### Aluminium-doped crystals and their calculated substitution energy, change in volume per atom and density of states near the Fermi level

For 6 aluminium-doped crystals, we calculated the substitution energy, change in volume per atom and density of states near the Fermi level with r2SCAN+D3(BJ)-ATM, using the unnamed code. The results are collected in the table below.

| crystal | crystal structure | defect | substitution energy (eV) | change in volume (%) | DOS within 0.4 eV of the Fermi level (states/eV per atom) |
|---|---|---|---|---|---|
| Ga2Mo2C | P6_3/mmc | Al-doped, cell of 40 atoms | 0.03 | 0.0 | 0.39 |
| SrGa2Au2 | Cmme | Al-doped, cell of 30 atoms | -0.16 | -0.2 | 0.39 |
| WSiC2 | P3m1 | Al-doped, cell of 48 atoms | 0.03 | 0.6 | 0.32 |
| Sn4As3P | Pm-3m | Al-doped, cell of 32 atoms | -0.30 | -1.6 | 0.31 |
| HfB2 | P6/mmm | Al-doped, cell of 54 atoms | 3.81 | 2.1 | 0.09 |
| Si3Ge2C | Cm | Al-doped, cell of 36 atoms | -0.20 | 0.2 | 0.06 |

The largest change in volume per atom in the table belongs to Al-doped HfB2 (2.1 %), and the smallest to Al-doped Sn4As3P (-1.6 %). The substitution energy and the change in volume per atom broadly rise together: a higher substitution energy usually goes with a larger change in volume per atom. An example that departs from the trend is Al-doped Ga2Mo2C. Its substitution energy of 0.03 eV lies above the -0.20 eV of Al-doped Si3Ge2C, yet its change in volume per atom is smaller: 0.0 % against 0.2 %. The defects are neutral, and their energies are given for atoms exchanged with the pure elements.